The table below lists the substitution energy and change in volume per atom of 11 point defects in crystals that contain oxygen, all calculated with PET-OMat-S in UPET.

```json
[
  {"crystal": "AlGaIn2O6", "crystal structure": "R3", "defect": "Hg-doped, cell of 40 atoms", "substitution energy (eV)": 8.01, "change in volume (%)": 5.686},
  {"crystal": "TiO2", "crystal structure": "I4_1/amd", "defect": "Rh-doped, cell of 30 atoms", "substitution energy (eV)": 7.89, "change in volume (%)": 0.539},
  {"crystal": "La2TiPbO6", "crystal structure": "R-3", "defect": "Sb-doped, cell of 40 atoms", "substitution energy (eV)": 5.09, "change in volume (%)": 1.462},
  {"crystal": "MgHfAl2O6", "crystal structure": "Imm2", "defect": "Bi-doped, cell of 40 atoms", "substitution energy (eV)": 5.01, "change in volume (%)": 2.901},
  {"crystal": "Hf2SiSnO8", "crystal structure": "I-4m2", "defect": "Ga-doped, cell of 48 atoms", "substitution energy (eV)": 4.40, "change in volume (%)": 1.334},
  {"crystal": "MgHfIn2O6", "crystal structure": "P-3m1", "defect": "Bi-doped, cell of 40 atoms", "substitution energy (eV)": 2.17, "change in volume (%)": 2.549},
  {"crystal": "MgZnO2", "crystal structure": "Amm2", "defect": "Ga-doped, cell of 24 atoms", "substitution energy (eV)": 1.03, "change in volume (%)": 2.374},
  {"crystal": "ZnAlGaO4", "crystal structure": "Imma", "defect": "Li-doped, cell of 28 atoms", "substitution energy (eV)": 0.72, "change in volume (%)": -0.219},
  {"crystal": "Ta2O5", "crystal structure": "Cmmm", "defect": "Zr-doped, cell of 28 atoms", "substitution energy (eV)": 0.24, "change in volume (%)": 1.540},
  {"crystal": "KBa4Sb3O", "crystal structure": "Fmmm", "defect": "Y-doped, cell of 36 atoms", "substitution energy (eV)": 0.14, "change in volume (%)": -1.906},
  {"crystal": "MgAlGaO4", "crystal structure": "R3m", "defect": "Hf-doped, cell of 28 atoms", "substitution energy (eV)": -1.86, "change in volume (%)": 11.073}
]
```

The substitution energy is highest for Hg-doped AlGaIn2O6, at 8.01 eV, and lowest for Hf-doped MgAlGaO4, at -1.86 eV. If you compare the substitution energy with the change in volume per atom, you will not find a consistent pattern in this table. We treat every defect as neutral and compute its energy for atoms exchanged with the pure elements.